For 12 crystals that contain hafnium, the elastic constant C44 and bulk modulus were computed with LDA, using GPAW. The results are given in the table.

```
crystal     structure  C44 (GPa)  bulk modulus (GPa)
HfC         rock salt     178.10               269.1
HfN         NiAs type     160.09               306.4
HfNbN2         P4/mmm     117.07               328.8
HfO2           rutile     106.59               242.1
HfNi2     cubic Laves     106.13               215.3
HfPtSi   half-Heusler      88.99               183.4
HfPdSi   half-Heusler      86.31               168.8
HfRu        CsCl type      85.36               227.3
HfAlAu   half-Heusler      77.58               144.3
HfCo        CsCl type      53.46               194.5
HfSiC2           P3m1      46.70               179.2
HfGeO4          I-4m2      44.42               205.1
```

Crystals with a higher elastic constant C44 mostly have a higher bulk modulus as well, though this is a tendency and not a strict rule. Compare HfPdSi with HfGeO4. Although HfPdSi has the higher elastic constant C44 (86.31 GPa versus 44.42 GPa), its bulk modulus of 168.8 GPa is lower than the 205.1 GPa of HfGeO4. The bulk modulus is highest for HfNbN2 (328.8 GPa) and lowest for HfAlAu (144.3 GPa).